Table: minimum optical phonon frequency, lattice parameter c and density of crystals of the CdI2 type

Runs in MACE with MACE-MPA-0 gave the minimum optical phonon frequency, lattice parameter c and density of the 13 crystals of the CdI2 type listed in the table.

```
crystal  min. optical phonon at Γ (cm⁻¹)  c (Å)  density (g/cm³)
Cr2C                                 245   4.31            6.595
Ti2N                                 188   4.80            4.894
CaSi2                                175   4.87            2.518
SrSi2                                159   5.05            3.413
Ta2C                                 114   4.89           14.978
FeNi2                                112   6.21            8.501
Ni2Rh                                108   6.22            9.928
Co2Cu                                106   6.25            8.890
PtTe2                                101   5.45            9.549
Co2Rh                                 97   6.25            9.877
Co2Ir                                 96   6.20           13.789
CoCu2                                 95   6.32            8.908
BaPb2                                 76   5.17            8.078
```

At the top of the range for minimum optical phonon frequency stood Cr2C with 245 cm⁻¹, and at the bottom stood BaPb2 with 76 cm⁻¹. In most cases, a crystal with a larger lattice parameter c showed a lower minimum optical phonon frequency. Co2Cu and BaPb2 were one exception. Although Co2Cu had the larger lattice parameter c (6.25 Å, against 5.17 Å for BaPb2), its minimum optical phonon frequency of 106 cm⁻¹ was higher than the 76 cm⁻¹ of BaPb2. The mean minimum optical phonon frequency was 98 cm⁻¹ among the 4 crystals that contain cobalt and 142 cm⁻¹ among the rest.